A survey of minimum direct gap, elastic constant C13 and elastic constant C33 in crystals that contain sulfur

The 12 crystals that contain sulfur in the table below are compared by their minimum direct gap, elastic constant C13 and elastic constant C33. Every entry is a calculated value, obtained with LDA as implemented in SIESTA 5.4.2.

```
crystal          minimum direct gap (eV)  C13 (GPa)  C33 (GPa)
MgHg2S3 (P3m1)                       0.3         47       90.1
Zn3TeS2 (P3m1)                       0.3         52      139.6
Ga4TeSe2S (R3m)                      0.5         16       38.8
PtS2 (P6_3mc)                        0.8         31       48.1
MgHgS2 (P6_3mc)                      0.9         46       91.2
ZrSeS (P3m1)                         1.1         13       54.7
SnS2 (P6_3mc)                        1.1         21       40.0
ZnPbS2 (P3m1)                        1.3         30       81.2
AlSiPS (P3m1)                        1.8         13       30.0
MgCdS2 (I-42d)                       2.3         61       85.0
Be5SeS4 (I-4m2)                      2.8         69      168.1
MgS (wurtzite)                       3.3         47       71.9
```

As a rule, though not without exceptions, the elastic constant C13 rises with the elastic constant C33. One departure from the rule concerns MgHgS2 and MgCdS2. Although MgHgS2 has the higher elastic constant C33 (91.2 GPa, compared with 85.0 GPa), its elastic constant C13 of 46 GPa is lower than the 61 GPa of MgCdS2. Those 4 crystals that contain magnesium average 50 GPa in elastic constant C13, while the remaining ones average 31 GPa.